## Fermi velocity and volume per atom of crystals that contain germanium

This table contains calculated values of Fermi velocity and volume per atom for 7 crystals that contain germanium. The calculations used PBEsol and were carried out in the unnamed plane-wave code.

| crystal | mean Fermi velocity (×10⁵ m/s) | volume per atom (Å³) |
|---|---|---|
| HgGeSb2 (R3m) | 4.85 | 31.602 |
| Ge2Sn (I4/mmm) | 12.12 | 20.846 |
| SrGeCO (P3m1) | 2.06 | 18.648 |
| TiTaGe2 (Amm2) | 6.31 | 16.111 |
| ScZn2Ge (P4/mmm) | 8.57 | 15.940 |
| Si2GeC (R3m) | 8.26 | 14.703 |
| VIrRuGe (P4mm) | 3.82 | 13.559 |

The largest volume per atom in the table belongs to HgGeSb2 (31.602 Å³), the smallest to VIrRuGe (13.559 Å³). From these data, no systematic connection between volume per atom and Fermi velocity can be stated.